### Band gaps for a set of crystals of two elements

We calculated the band gaps of 11 crystals of two elements. The method was rev-vdW-DF2, and the program was VASP 6.6.1. Before these calculations, all structures had been relaxed with PBE+D3(BJ). The mean atomic mass needs no calculation. The formula fixes it.

```json
[
  {"crystal": "Li2P3", "structure": "C2/m", "band gap (eV)": 0.8, "mean atomic mass (u)": 21},
  {"crystal": "GaS", "structure": "P6_3/mmc", "band gap (eV)": 1.5, "mean atomic mass (u)": 51},
  {"crystal": "GaS", "structure": "P6_3mc", "band gap (eV)": 1.5, "mean atomic mass (u)": 51},
  {"crystal": "TiSe2", "structure": "CdI2 type", "band gap (eV)": 0.0, "mean atomic mass (u)": 69},
  {"crystal": "WS3", "structure": "P4/nmm", "band gap (eV)": 0.0, "mean atomic mass (u)": 70},
  {"crystal": "GeSe2", "structure": "Ibam", "band gap (eV)": 0.5, "mean atomic mass (u)": 77},
  {"crystal": "TaS2", "structure": "R3m", "band gap (eV)": 0.0, "mean atomic mass (u)": 82},
  {"crystal": "WS2", "structure": "R3m", "band gap (eV)": 0.9, "mean atomic mass (u)": 83},
  {"crystal": "NbSe2", "structure": "P6_3/mmc", "band gap (eV)": 0.0, "mean atomic mass (u)": 84},
  {"crystal": "BiI3", "structure": "R-3", "band gap (eV)": 2.3, "mean atomic mass (u)": 147},
  {"crystal": "PbI2", "structure": "R-3m", "band gap (eV)": 2.1, "mean atomic mass (u)": 154}
]
```

In this table, the mean atomic mass and the band gap show no clear relation. Of the crystals here, 3 contain selenium. For them the mean band gap is 0.2 eV, against 1.1 eV for the others.